This table covers 9 point defects in crystals that contain silicon. Listed are gap between filled and empty levels and maximum atomic spin moment, calculated at the HSE03 level with VASP. The calculations used structures previously relaxed with PBE.

| crystal | crystal structure | defect | gap between filled and empty levels (eV) | max. spin moment of an atom (μB) |
|---|---|---|---|---|
| SiO2 | rutile | 25% N | 1.96 | 0.60 |
| BaSi6N8 | Imm2 | C-doped, cell of 30 atoms | 1.73 | 0.36 |
| TiSi2O6 | C2 | 16.7% P | 1.73 | 0.37 |
| Si3N4 | I-43d | Si vacancy, cell of 27 atoms | 1.17 | 0.52 |
| SiGeO4 | Cc | 25% Al | 0.28 | 0.29 |
| BaSi2 | Pnma | Ga-doped, cell of 24 atoms | 0.26 | 0.09 |
| TiSiO4 | Cmmm | Ti vacancy, cell of 23 atoms | 0.00 | 0.65 |
| Si5GeN8 | R-3m | Si vacancy (6-fold site), cell of 27 atoms | 0.00 | 0.49 |
| ZnSiN2 | R3m | C-doped, cell of 28 atoms | 0.00 | 0.25 |

Knowing maximum atomic spin moment gives no clear indication of gap between filled and empty levels for these crystals.